### Crystals of space group Pm-3m that contain carbon: lattice parameter a and density

The table below gives the lattice parameter a and density of 10 crystals of space group Pm-3m that contain carbon. All values were obtained from LAK calculations carried out in VASP.

```json
[
  {"crystal": "ScCo3C", "a (Å)": 3.826, "density (g/cm³)": 6.933},
  {"crystal": "Ni3HgC", "a (Å)": 3.915, "density (g/cm³)": 10.756},
  {"crystal": "Ti3AlC", "a (Å)": 4.205, "density (g/cm³)": 4.079},
  {"crystal": "Ti4CN3", "a (Å)": 4.294, "density (g/cm³)": 5.148},
  {"crystal": "Ta3AlC", "a (Å)": 4.305, "density (g/cm³)": 12.108},
  {"crystal": "Ta3NbC4", "a (Å)": 4.498, "density (g/cm³)": 12.479},
  {"crystal": "TaNb3C4", "a (Å)": 4.507, "density (g/cm³)": 9.208},
  {"crystal": "Sc3AlC", "a (Å)": 4.531, "density (g/cm³)": 3.103},
  {"crystal": "Hf4CN3", "a (Å)": 4.574, "density (g/cm³)": 13.325},
  {"crystal": "Sc3TlC", "a (Å)": 4.584, "density (g/cm³)": 6.057}
]
```

Values of the lattice parameter a range from 3.826 Å for ScCo3C to 4.584 Å for Sc3TlC. For the crystals in the table, the density and the lattice parameter a appear to be unrelated.